For 14 crystals of three elements, we calculated the mean nearest-neighbour distance and maximum atomic spin moment with PBEsol, using the unnamed code, and the results are collected in the table below.

| crystal | mean nearest-neighbour distance (Å) | max. spin moment of an atom (μB) |
|---|---|---|
| Hf2TiSe6 (Immm) | 2.6892 | 0.468 |
| HfVO4 (Pc) | 1.8950 | 0.752 |
| Fe4C3O (R-3m) | 1.9223 | 0.781 |
| Cs3CeF6 (Fm-3m) | 2.5811 | 0.886 |
| Al2Co6C (P4/mmm) | 2.1156 | 1.071 |
| K2NiF4 (I4/mmm) | 2.1695 | 1.525 |
| Mn3Fe3Sn2 (P-6m2) | 2.4946 | 1.871 |
| CrMoAs4 (P2/m) | 2.4796 | 2.029 |
| Cr2Pd3Pt3 (Fmmm) | 2.7184 | 2.690 |
| NdBC (I4mm) | 1.7597 | 2.825 |
| MnNi4Ge3 (Im-3m) | 2.4993 | 3.337 |
| MnSiN2 (Pna2_1) | 1.8180 | 3.469 |
| Mn5Fe3Pt8 (Amm2) | 2.6653 | 3.607 |
| Mn2P2O7 (C2/m) | 1.6420 | 4.107 |

The maximum atomic spin moment does not follow the mean nearest-neighbour distance in any evident way across this set. The values of the mean nearest-neighbour distance span from 1.6420 Å, found for Mn2P2O7, to 2.7184 Å, found for Cr2Pd3Pt3.